This table collects calculated minimum direct gap and basal-plane phonon-limited hole mobility at 300 K for 13 crystals of two elements. The calculations used r2SCAN+D3(BJ) and were carried out in VASP 6.6.1. For the mobility, the bands were fitted to HSE06 in VASP, and the electron–phonon couplings come from a GGA in Quantum ESPRESSO.

```
crystal,minimum direct gap (eV),basal-plane phonon-limited hole mobility at 300 K (cm²/(V s))
BeS (wurtzite),5.660,191
BeSe (P-3m1),4.769,268
BeSe (wurtzite),4.650,447
AlSe (R3m),2.703,13
GaS (R3m),2.237,21
WS2 (P6_3/mmc),1.896,1007
HfSe2 (CdI2 type),1.789,109
WSe2 (P6_3/mmc),1.607,510
InS (R3m),1.264,24
PtS2 (P6_3mc),1.260,37
InSe (R3m),0.822,41
InTe (R3m),0.739,156
Sb2S3 (P-3m1),0.619,48
```

The largest and smallest values of basal-plane phonon-limited hole mobility at 300 K are found for WS2 (1007 cm²/(V s)) and AlSe (13 cm²/(V s)) respectively. Sorting by basal-plane phonon-limited hole mobility at 300 K does not produce any recognizable order in the minimum direct gap. The basal-plane phonon-limited hole mobility at 300 K increases monotonically along the group series InS 24 cm²/(V s), InSe 41 cm²/(V s), InTe 156 cm²/(V s).